Each row of the table belongs to one of 16 crystals of space group Pm and gives transverse speed of sound and minimum optical phonon frequency, calculated with PET-OMat-S in UPET 0.3.1.

<table>
<tr><th>crystal</th><th>transverse speed of sound (km/s)</th><th>min. optical phonon at Γ (cm⁻¹)</th></tr>
<tr><td>B4PN3</td><td>8.6</td><td>270.56</td></tr>
<tr><td>Al3GaP2N2</td><td>4.5</td><td>119.49</td></tr>
<tr><td>ZnAl2SnN4</td><td>4.2</td><td>111.04</td></tr>
<tr><td>Ti4Al4NiCu3</td><td>3.7</td><td>96.63</td></tr>
<tr><td>ScAlIn2N4</td><td>3.4</td><td>97.05</td></tr>
<tr><td>Si3Ge8C</td><td>3.3</td><td>52.99</td></tr>
<tr><td>CoRh</td><td>3.2</td><td>96.83</td></tr>
<tr><td>CoNi2IrSi4</td><td>3.0</td><td>123.82</td></tr>
<tr><td>CoIr</td><td>2.9</td><td>84.44</td></tr>
<tr><td>MnFe3Co2Ni6</td><td>2.9</td><td>99.44</td></tr>
<tr><td>La2ScAlO6</td><td>2.9</td><td>80.79</td></tr>
<tr><td>Mn3PtIrMo3</td><td>2.9</td><td>86.79</td></tr>
<tr><td>CoPd2PtSi4</td><td>2.8</td><td>78.60</td></tr>
<tr><td>HfNiRu2Si4</td><td>2.8</td><td>80.10</td></tr>
<tr><td>CoPt3Si4</td><td>2.6</td><td>51.24</td></tr>
<tr><td>PdIr3Si3Ge</td><td>2.6</td><td>77.26</td></tr>
</table>

The minimum optical phonon frequency is highest for B4PN3 (270.56 cm⁻¹) and lowest for CoPt3Si4 (51.24 cm⁻¹). On the whole, the crystals with a higher minimum optical phonon frequency are also those with a higher transverse speed of sound, with some exceptions.

Against the trend, the transverse speed of sound of CoIr (2.9 km/s) is lower than that of Si3Ge8C (3.3 km/s), even though the minimum optical phonon frequency of CoIr is higher, 84.44 cm⁻¹ against 52.99 cm⁻¹. A mean minimum optical phonon frequency of 149.53 cm⁻¹ belongs to the 4 crystals that contain nitrogen. For the remaining crystals it is 84.08 cm⁻¹.